Crystals of space group Amm2 that contain nickel and their calculated maximum atomic spin moment, formation energy and mean nearest-neighbour distance

Table 1 gives calculated values of maximum atomic spin moment, formation energy and mean nearest-neighbour distance for 12 crystals of space group Amm2 that contain nickel. The calculations used PBE and were run in the unnamed plane-wave code. The column of mean atomic masses is derived from the formulas, not from the calculations.

| crystal | max. spin moment of an atom (μB) | mean atomic mass (u) | formation energy (eV/atom) | mean nearest-neighbour distance (Å) |
|---|---|---|---|---|
| RbK3Ni2O4 | 1.18 | 38.41 | −1.15 | 2.13 |
| Fe4NiPtB6 | 0.85 | 45.17 | −0.25 | 1.98 |
| Fe4CoNi | 2.74 | 56.83 | 0.00 | 2.46 |
| Fe3CoNiPt | 2.81 | 80.04 | −0.08 | 2.53 |
| NaLaNi2O4 | 0.40 | 42.91 | −1.66 | 1.98 |
| Fe7NiB4 | 2.06 | 41.07 | −0.30 | 2.12 |
| Rb3KNi2O4 | 1.18 | 47.69 | −1.14 | 2.17 |
| Rb3KNiHgO4 | 1.18 | 61.88 | −1.10 | 2.23 |
| Fe2CoNi | 2.71 | 57.33 | −0.01 | 2.48 |
| Fe3CoNiPd | 2.85 | 65.26 | 0.00 | 2.52 |
| Ti3Co2NiGe3 | 0.38 | 59.78 | −0.61 | 2.47 |
| Fe7Co5NiPt | 2.87 | 67.10 | −0.03 | 2.46 |

Across the table, the maximum atomic spin moment is largest for Fe7Co5NiPt and smallest for Ti3Co2NiGe3. The two values are 2.87 μB and 0.38 μB. In most cases, a higher formation energy goes with a larger maximum atomic spin moment. One exception concerns Ti3Co2NiGe3 and RbK3Ni2O4. Of the two, Ti3Co2NiGe3 has the higher formation energy, at −0.61 eV/atom compared with −1.15 eV/atom. Its maximum atomic spin moment of 0.38 μB is nevertheless smaller than the 1.18 μB found for RbK3Ni2O4. Crystals that contain iron number 7 in this table. Their mean maximum atomic spin moment is 2.41 μB, compared with 0.86 μB for the others.

Not every crystal considered here is known to be producible. Calculations of this type cannot decide that question, and some of the crystals exist only in theory.